# The minimum direct gaps of crystals that contain aluminium

For 7 crystals that contain aluminium, the minimum direct gaps were calculated with r2SCAN using the unnamed code and are given below. All structures had been relaxed with PBE prior to these calculations. The column of mean atomic mass is derived from the formula alone.

```
crystal	structure	minimum direct gap (eV)	mean atomic mass (u)
Al2O3	R-3c	6.734	20.4
Al5GaP6	P31m	2.559	32.5
Al2Ga3InN6	Cm	2.076	38.5
Al3As2P	Imm2	1.959	43.6
AlSb	zinc blende	1.844	74.4
Al2Ga3InN6	P-4m2	1.747	38.5
InAlN2	Cm	1.497	42.5
```

- In most cases, the minimum direct gap is smaller where the mean atomic mass is higher.
- Al3As2P departs from this trend: its mean atomic mass of 43.6 u exceeds the 38.5 u of Al2Ga3InN6 (P-4m2), yet its minimum direct gap of 1.959 eV is larger than the 1.747 eV of Al2Ga3InN6 (P-4m2).
- Likewise, AlSb combines a higher mean atomic mass than InAlN2 (74.4 u vs. 42.5 u) with a larger minimum direct gap (1.844 eV vs. 1.497 eV).
- Among these crystals, the minimum direct gap of Al2O3 is largest, at 6.734 eV. That of InAlN2 is smallest, at 1.497 eV.